### Crystals of space group Pmmm, calculated maximum atomic spin moments

VASP calculations with SCAN gave the maximum atomic spin moments of the 6 crystals of space group Pmmm set out in the table. The geometries used here come from an earlier relaxation with PBE. The mean atomic mass is not a calculated result. It follows directly from the formula.

```
crystal      mean atomic mass (u)  max. spin moment of an atom (μB)
MnFe2Ni7Ru2                  65.0                             3.424
FeCoNiPt                     92.1                             3.218
CdCoO2                       50.8                             2.672
Ti2NbVS8                     41.3                             1.429
Ni5Pt                        81.4                             0.865
Ni3Pd                        70.6                             0.853
```

In this table there is no clear relation between maximum atomic spin moment and mean atomic mass. For maximum atomic spin moment, the extremes are MnFe2Ni7Ru2 at 3.424 μB and Ni3Pd at 0.853 μB, the former being the largest and the latter the smallest in the set. Whether every crystal here can actually be made is not something these calculations tell us. Some are known only on paper.